## Calculated maximum shift of a host atom, outward shift of the neighbours and defect formation energy across point defects in crystals that contain selenium

The table below lists the maximum shift of a host atom, outward shift of the neighbours and defect formation energy of 19 point defects in crystals that contain selenium, all calculated with PET-OMat-S in UPET 0.3.1.

```
crystal	crystal structure	defect	max. shift of a host atom (Å)	mean outward shift of neighbours (Å)	defect formation energy (eV)
Zn4Te2SeS	Amm2	Te vacancy, cell of 31 atoms	1.60	-0.30	2.88
Ga2SeS	–	Ga vacancy (next to 1 Ga and 3 Se), sheet, cell of 35 atoms	1.36	-0.32	2.08
AgBiP2Se6	–	P vacancy (site 1 of 2), sheet, cell of 29 atoms	1.04	-0.49	2.41
Cd2TeSe	P-4m2	Cd vacancy, cell of 31 atoms	0.54	-0.30	2.53
Zn2SeS	P3m1	Se vacancy (site 2 of 3), cell of 35 atoms	0.52	-0.30	3.35
BiSb3Se6	–	Se vacancy (site 4 of 6), sheet, cell of 19 atoms	0.39	-0.16	1.84
EuY2Se4	I-42d	Se vacancy, cell of 27 atoms	0.36	-0.01	3.56
In2TeSe	P4/mmm	Se-on-In antisite (next to 4 Se and 2 Te), cell of 32 atoms	0.35	0.16	0.99
ZnCd3Se3S	R3m	Cd vacancy, cell of 31 atoms	0.23	-0.16	3.24
Sn3Pb5Se8	P2/m	Se-on-Pb antisite (site 3 of 3), cell of 32 atoms	0.22	0.00	2.17
Sn3Pb3Se5S	P3m1	Sn vacancy (site 2 of 3), cell of 35 atoms	0.20	0.14	0.78
W2MoSe2S4	–	Se-on-W antisite (next to 4 S and 2 Se), sheet, cell of 27 atoms	0.19	0.11	5.31
PbBi2Se4	–	Se vacancy (3-fold site), sheet, cell of 27 atoms	0.17	-0.03	1.68
Zn4Te3Se	Amm2	Te-on-Se antisite, cell of 32 atoms	0.15	0.13	0.33
TaNbWSe4S2	–	Se vacancy (site 2 of 4), sheet, cell of 26 atoms	0.15	0.07	2.56
Cd3Se2S	P3m1	Cd vacancy (site 3 of 6), cell of 35 atoms	0.13	0.04	3.54
Cd7Se2S5	R3m	Cd vacancy (site 4 of 7), cell of 41 atoms	0.12	-0.02	3.65
Cs2Ni3Se4	Fmmm	Ni-on-Se antisite, cell of 36 atoms	0.10	0.08	3.55
FeSe2	Pnnm	Fe vacancy, cell of 23 atoms	0.04	0.02	1.59
```

A larger maximum shift of a host atom mostly comes with a smaller outward shift of the neighbours in this table, though not in every case. Counterexample: the Se-on-In antisite in In2TeSe, maximum shift of a host atom 0.35 Å, outward shift of the neighbours 0.16 Å, against the Cd vacancy in Cd7Se2S5, maximum shift of a host atom 0.12 Å, outward shift of the neighbours -0.02 Å. The maximum shift of a host atom is larger for the Se-on-In antisite in In2TeSe, the outward shift of the neighbours larger. For outward shift of the neighbours, the extremes are the Se-on-In antisite in In2TeSe (0.16 Å), with the largest value, and the P vacancy in AgBiP2Se6 (-0.49 Å), with the smallest value.

The defects here carry no charge. Energies are given for atoms exchanged with the pure elements.